Worked example: formation energy, volume per atom and density of states near the Fermi level of crystals of three elements

The table below lists the formation energy, volume per atom and density of states near the Fermi level of 13 crystals of three elements, all calculated with AM05 in VASP.

| crystal | structure | formation energy (eV/atom) | volume per atom (Å³) | DOS within 0.2 eV of the Fermi level (states/eV per atom) |
|---|---|---|---|---|
| BePbS2 | R-3m | −0.343 | 18.1 | 0.09 |
| SiSnAs2 | I-42d | 0.088 | 23.3 | 0.12 |
| Sc2PC2 | I4/mmm | −0.457 | 12.4 | 0.29 |
| BaMgGa3 | I-4m2 | −0.398 | 23.1 | 0.35 |
| AlCuPt2 | I-4m2 | −0.545 | 13.8 | 0.37 |
| CaPbP | P-6m2 | −0.315 | 26.2 | 0.41 |
| LaGa3Pt | I4mm | −0.846 | 19.6 | 0.45 |
| Sc2AlC2 | I4/mmm | −0.402 | 13.4 | 0.50 |
| ZrRuSb | P31m | −0.589 | 18.5 | 0.50 |
| In2Ni3Cu | P-6m2 | −0.030 | 13.7 | 0.52 |
| ThNi2Ge2 | I4/mmm | −0.773 | 16.4 | 0.55 |
| CaLiGa | P-6m2 | −0.228 | 22.8 | 0.83 |
| Zr3Mn3Sn2 | P-6m2 | −0.004 | 18.4 | 0.98 |

Looking down the density of states near the Fermi level column, the values run from 0.09 states/eV per atom for BePbS2 up to 0.98 states/eV per atom for Zr3Mn3Sn2. No clear tendency links the densities of states near the Fermi level to the volumes per atom of these crystals.